The table covers 12 point defects in crystals that contain tantalum. Each row gives the density of states near the Fermi level and distance to the site's neighbours as calculated with PBEsol in VASP 6.6.1.

| crystal | crystal structure | defect | DOS within 0.4 eV of the Fermi level (states/eV per atom) | mean distance to neighbours (Å) |
|---|---|---|---|---|
| Ta3W4Mo | Pmm2 | 16.7% Nb | 0.77 | 2.8570 |
| Ta2Cu3 | I4/mmm | Zn-doped, cell of 25 atoms | 0.75 | 2.6784 |
| Ta2V3Mn | R-3m | 25% Ti | 0.65 | 2.9139 |
| TaNbC2 | P-3m1 | 25% O | 0.50 | 2.1594 |
| TiTaSi2 | Immm | Hf-doped, cell of 32 atoms | 0.49 | 2.8440 |
| TaNbN2 | P-3m1 | 25% S | 0.42 | 2.4881 |
| Ta2C | CdI2 type | P-doped, cell of 27 atoms | 0.32 | 2.3234 |
| TiTa2NbC4 | P2/m | 12.5% B | 0.32 | 2.2306 |
| HfTa2C3 | I4/mmm | P-doped, cell of 30 atoms | 0.31 | 2.3999 |
| ZrTa3C4 | C2/m | 8.33% W | 0.31 | 2.2323 |
| TaSi2 | P6_222 | 5.56% Ga | 0.29 | 2.8508 |
| TiTaSi4 | P2/c | 25% Zr | 0.28 | 2.7248 |

The extremes of the distance to the site's neighbours are Ta2V3Mn with 25% Ti at 2.9139 Å and TaNbC2 with 25% O at 2.1594 Å. For this set, knowing the distance to the site's neighbours tells you little about the density of states near the Fermi level. Split the table into the 5 crystals that contain carbon and the others: the mean distance to the site's neighbours is 2.2691 Å for the first group and 2.7653 Å for the second. Compare Ta3W4Mo with 16.7% Nb and TaSi2 with 5.56% Ga: almost equal in distance to the site's neighbours (2.8570 Å vs. 2.8508 Å), yet the density of states near the Fermi level differs clearly (0.77 states/eV per atom vs. 0.29 states/eV per atom).